## Table of maximum shift of a host atom and density of states near the Fermi level: point defects in crystals that contain lanthanum

The table below gives the maximum shift of a host atom and density of states near the Fermi level of 11 point defects in crystals that contain lanthanum. All values were calculated with r2SCAN in VASP.

<table>
<tr><th>crystal</th><th>crystal structure</th><th>defect</th><th>max. shift of a host atom (Å)</th><th>DOS within 0.4 eV of the Fermi level (states/eV per atom)</th></tr>
<tr><td>LaIn3</td><td>Cu3Au type</td><td>La-on-In antisite, cell of 32 atoms</td><td>0.11</td><td>0.46</td></tr>
<tr><td>La3In</td><td>Cu3Au type</td><td>In vacancy, cell of 31 atoms</td><td>0.05</td><td>1.29</td></tr>
<tr><td>LaOs4As12</td><td>Im-3</td><td>Os vacancy, cell of 33 atoms</td><td>0.03</td><td>0.18</td></tr>
<tr><td>La2BiO2</td><td>I4/mmm</td><td>Bi vacancy, cell of 24 atoms</td><td>0.15</td><td>0.22</td></tr>
<tr><td>La2MnSb4</td><td>P-4m2</td><td>Sb vacancy (site 2 of 3), cell of 27 atoms</td><td>0.06</td><td>0.38</td></tr>
<tr><td>LaRh3B2</td><td>P6/mmm</td><td>La vacancy, cell of 35 atoms</td><td>0.51</td><td>0.39</td></tr>
<tr><td>LaAl2Ru2B</td><td>P4/mmm</td><td>Ru-on-Al antisite, cell of 24 atoms</td><td>0.10</td><td>0.50</td></tr>
<tr><td>LaCo2B2</td><td>I4/mmm</td><td>La vacancy, cell of 24 atoms</td><td>0.24</td><td>0.39</td></tr>
<tr><td>La3InN</td><td>Pm-3m</td><td>In vacancy, cell of 39 atoms</td><td>0.08</td><td>0.64</td></tr>
<tr><td>LaH2</td><td>fluorite</td><td>H interstitial, cell of 49 atoms</td><td>0.05</td><td>0.28</td></tr>
<tr><td>Ca3LaSi8</td><td>P-4m2</td><td>O interstitial, cell of 25 atoms</td><td>0.36</td><td>0.27</td></tr>
</table>

The maximum shift of a host atom does not follow the density of states near the Fermi level in any clear way here. Averaged over the 3 crystals that contain boron, the maximum shift of a host atom is 0.28 Å. The remaining crystals give a mean of 0.11 Å.